### Films that contain oxygen: net spin moment per atom, mean nearest-neighbour distance and surface energy

Using Quantum ESPRESSO at the PBEsol level, we obtain the net spin moment per atom, mean nearest-neighbour distance and surface energy for 12 films that contain oxygen. The table below summarizes them.

| crystal | crystal structure | film | net moment per atom (μB) | mean nearest-neighbour distance (Å) | surface energy (J/m²) |
|---|---|---|---|---|---|
| TiVO4(100) | Pmn2_1 | 7.4 Å | 0.167 | 1.760 | 0.434 |
| NbVO4(100) | Imm2 | 3.9 Å | 0.333 | 1.831 | 0.459 |
| Li2MnO2(0001) | P-3m1 | 10.5 Å | 1.000 | 1.993 | 0.474 |
| Ba2Mn2Se2OF2(100) | I4/mmm | 8.5 Å | 0.911 | 2.361 | 0.649 |
| YCrO4(001) | I4_1/a | 11.1 Å | 0.167 | 1.798 | 0.707 |
| TiCoO3(0001) | R-3 | 13.8 Å | 0.600 | 1.888 | 0.900 |
| VSnO4(100) | Cmmm | 9.7 Å | 0.167 | 1.907 | 1.195 |
| Mn2CoO3(001) | Immm | 13.4 Å | 1.947 | 2.083 | 1.413 |
| Fe2O3(0001) | R-3c | 8.8 Å | 0.800 | 1.835 | 1.465 |
| VO2(001) | rutile | 4.2 Å | 0.111 | 1.800 | 1.652 |
| VAlO3(0001) | R-3 | 9.1 Å | 0.400 | 1.866 | 1.709 |
| CoPdO2(11-20) | R-3m | 5.6 Å | 0.224 | 1.869 | 1.776 |

Mn2CoO3(001) shows the largest net spin moment per atom in the table (1.947 μB), while VO2(001) shows the smallest (0.111 μB). A larger mean nearest-neighbour distance tends to go with a larger net spin moment per atom in this table. One exception concerns VSnO4(100) and Fe2O3(0001): VSnO4(100) has the larger mean nearest-neighbour distance, 1.907 Å compared with 1.835 Å, but its net spin moment per atom, 0.167 μB, is smaller than the 0.800 μB of Fe2O3(0001). Averaged over the 3 crystals that contain manganese, the net spin moment per atom is 1.286 μB. For the rest of the table it is 0.330 μB.